The following table holds surface energy, mean nearest-neighbour distance and band gap of 10 films that contain gallium, as computed with PBEsol in VASP 6.6.1.

| crystal | crystal structure | film | surface energy (J/m²) | mean nearest-neighbour distance (Å) | band gap (eV) |
|---|---|---|---|---|---|
| GaIn4As5(11-20) | R3m | 4.2 Å | 0.45 | 2.5342 | 1.50 |
| Ga2InSb2As(100) | I-4m2 | 8.3 Å | 0.42 | 2.7745 | 0.00 |
| Al3GaSb3P(010) | Cm | 4.2 Å | 0.53 | 2.4659 | 1.45 |
| Al3GaInP5(11-20) | R3m | 7.8 Å | 0.85 | 2.3533 | 1.25 |
| Ga2CO(11-20) | P3m1 | 9.9 Å | 1.18 | 1.9263 | 0.00 |
| GaPO4(100) | I-4 | 4.9 Å | 0.90 | 1.5818 | 3.03 |
| Ga3InAs2P2(010) | Cm | 10.0 Å | 0.72 | 2.3871 | 0.81 |
| Al4GaSb4P(11-20) | R3m | 4.3 Å | 0.51 | 2.5246 | 1.45 |
| GaIn2As2P(11-20) | P3m1 | 4.2 Å | 0.50 | 2.4537 | 1.60 |
| GaCuO2(11-20) | P6_3/mmc | 4.5 Å | 1.14 | 1.8332 | 0.67 |

For the mean nearest-neighbour distance, Ga2InSb2As(100) leads the table with 2.7745 Å, and GaPO4(100) comes last with 1.5818 Å. We see a general tendency for a higher surface energy to go with a smaller mean nearest-neighbour distance. Ga2CO(11-20) and GaPO4(100) do not fit the tendency. With the higher surface energy (1.18 J/m² against 0.90 J/m²), Ga2CO(11-20) still has the larger mean nearest-neighbour distance (1.9263 Å against 1.5818 Å).